Calculations with PBEsol in VASP gave the density and volume per atom of 11 crystals that contain zinc, which are collected in the table below.

```
crystal      structure  density (g/cm³)  volume per atom (Å³)
Ta6ZnNi           Pm-3           15.355                16.353
VZn2Ge          P4/mmm            7.676                13.756
Zn2Hg4Te3S3         Pm            7.109                27.486
Zn2Pb3Se2S3         Cm            6.365                26.258
Zn2Sn3O8          C2/m            6.318                12.431
Ba3Sr3Zn2N6        P-6            5.194                20.316
Na2Zn3Te4        P-43m            4.685                29.635
ZnBe3Se4         P-43m            4.646                18.243
Zn2Si2GeO8        C2/m            4.546                10.889
Mg3ZnF8           Immm            3.620                11.097
Mg3ZnS4          P-6m2            2.713                20.391
```

No clear relation between the volume per atom and the density was apparent in this table. I used the relation that density equals the mean atomic mass over the volume per atom. In units of u and Å³ this ratio was converted to g/cm³ with a factor of 1.6605. Averaged over the 3 crystals that contain sulfur, the volume per atom was 24.712 Å³, and over the remaining ones 16.590 Å³. The volume per atom ranged from 10.889 Å³ for Zn2Si2GeO8 to 29.635 Å³ for Na2Zn3Te4.